# Table of crystals that contain fluorine with minimum direct gap and mean nearest-neighbour distance

For 9 crystals that contain fluorine I calculated the minimum direct gap and mean nearest-neighbour distance with SCAN, using VASP 6.6.1, and collected the results in the table below. The mean atomic mass is listed for reference. It is fixed by the composition, not computed.

```json
[
  {"crystal": "AlH2F", "structure": "P4/mmm", "mean atomic mass (u)": 12.00, "minimum direct gap (eV)": 4.46, "mean nearest-neighbour distance (Å)": 1.7093},
  {"crystal": "LiF", "structure": "rock salt", "mean atomic mass (u)": 12.97, "minimum direct gap (eV)": 10.37, "mean nearest-neighbour distance (Å)": 1.9866},
  {"crystal": "CaF2", "structure": "fluorite", "mean atomic mass (u)": 26.02, "minimum direct gap (eV)": 8.18, "mean nearest-neighbour distance (Å)": 2.3466},
  {"crystal": "CdF2", "structure": "fluorite", "mean atomic mass (u)": 50.14, "minimum direct gap (eV)": 4.13, "mean nearest-neighbour distance (Å)": 2.3334},
  {"crystal": "CsZnF3", "structure": "cubic perovskite", "mean atomic mass (u)": 51.06, "minimum direct gap (eV)": 5.22, "mean nearest-neighbour distance (Å)": 2.2780},
  {"crystal": "CsCdF3", "structure": "cubic perovskite", "mean atomic mass (u)": 60.46, "minimum direct gap (eV)": 5.21, "mean nearest-neighbour distance (Å)": 2.4217},
  {"crystal": "Cs2PtF6", "structure": "P-3m1", "mean atomic mass (u)": 63.88, "minimum direct gap (eV)": 3.36, "mean nearest-neighbour distance (Å)": 2.2069},
  {"crystal": "CsHgF3", "structure": "cubic perovskite", "mean atomic mass (u)": 78.10, "minimum direct gap (eV)": 3.27, "mean nearest-neighbour distance (Å)": 2.4803},
  {"crystal": "PbClF", "structure": "P4/nmm", "mean atomic mass (u)": 87.22, "minimum direct gap (eV)": 3.76, "mean nearest-neighbour distance (Å)": 2.7111}
]
```

Looking down the columns, crystals with a larger minimum direct gap usually show a lower mean atomic mass. Compare CaF2 with AlH2F. Although CaF2 has the larger minimum direct gap, 8.18 eV against 4.46 eV, its mean atomic mass of 26.02 u is higher than that of AlH2F, 12.00 u.